The table below lists the volume per atom, density and band gap of 10 crystals that contain nitrogen, calculated with N12 in VASP 6.6.1. The column for mean atomic mass needs no calculation, since it follows from the chemical formula.

| crystal | structure | volume per atom (Å³) | density (g/cm³) | mean atomic mass (u) | band gap (eV) |
|---|---|---|---|---|---|
| AlN | NiAs type | 8.2 | 4.2 | 20.49 | 5.02 |
| AlN | wurtzite | 10.1 | 3.4 | 20.49 | 4.50 |
| CuBC4N4 | P-43m | 15.5 | 1.9 | 17.84 | 3.45 |
| Al3InN4 | P-43m | 11.3 | 4.6 | 31.47 | 2.67 |
| PtN2 | Pa-3 | 9.2 | 13.5 | 74.36 | 1.51 |
| AlGaInN3 | P3m1 | 12.2 | 5.8 | 42.26 | 1.04 |
| GaN | rock salt | 9.2 | 7.5 | 41.87 | 0.83 |
| AlIn3N4 | P-43m | 13.9 | 6.4 | 53.43 | 0.66 |
| ZrWMoN3 | Imm2 | 11.0 | 10.4 | 68.84 | 0.00 |
| In6AsN5 | P31m | 17.0 | 6.8 | 69.49 | 0.00 |

Taken as a whole, the table shows a tendency for the density to be higher in crystals whose mean atomic mass is higher. Not every pair follows the pattern. For AlIn3N4 and GaN, the mean atomic masses are 53.43 u and 41.87 u, so AlIn3N4 has the higher mean atomic mass, yet the densities are 6.4 g/cm³ and 7.5 g/cm³, and the density of AlIn3N4 is the lower one. Although its atoms are heavier, AlIn3N4 is the less dense of the two because they take up more room, 13.9 Å³ per atom against 9.2 Å³ for GaN. Density is the mean atomic mass divided by the volume per atom, so the larger volume accounts for the result.